Data brief on crystals that contain tellurium: bulk modulus, elastic constant C11 and shear modulus

The table holds calculated bulk modulus, elastic constant C11 and shear modulus for 10 crystals that contain tellurium. All runs used PET-OMat-S in UPET 0.3.1.

```
crystal	bulk modulus (GPa)	C11 (GPa)	shear modulus (GPa)
Cr2TeSe (P-3m1)	58	89.2	20
InAuTe2 (P3m1)	34	61.2	9
MnNiTe2 (R-3m)	54	92.4	27
Sn4Te2SeS (P4/mmm)	50	120.5	21
Zn2CdHgTe4 (P-42m)	38	51.2	17
Li2CrTe2 (P-4m2)	22	37.1	7
Mg7CdTe2S6 (P3m1)	47	70.9	16
Zn2Be2Te2SeS (P3m1)	55	86.4	28
Mn2TeS (R3m)	26	37.8	6
ZnTe (wurtzite)	41	70.8	21
```

I see a tendency for a higher elastic constant C11 to go with a higher bulk modulus. It is not without exceptions. I note an exception in Sn4Te2SeS and Cr2TeSe. The elastic constant C11 is 120.5 GPa for Sn4Te2SeS and 89.2 GPa for Cr2TeSe, and the bulk modulus is 50 GPa and 58 GPa, so the bulk modulus of Sn4Te2SeS is lower. For the 3 entries that contain selenium, the mean bulk modulus comes to 54 GPa. For the others it is 37 GPa.

I cannot tell from these calculations whether all the crystals listed can be made. Some of them exist only on paper.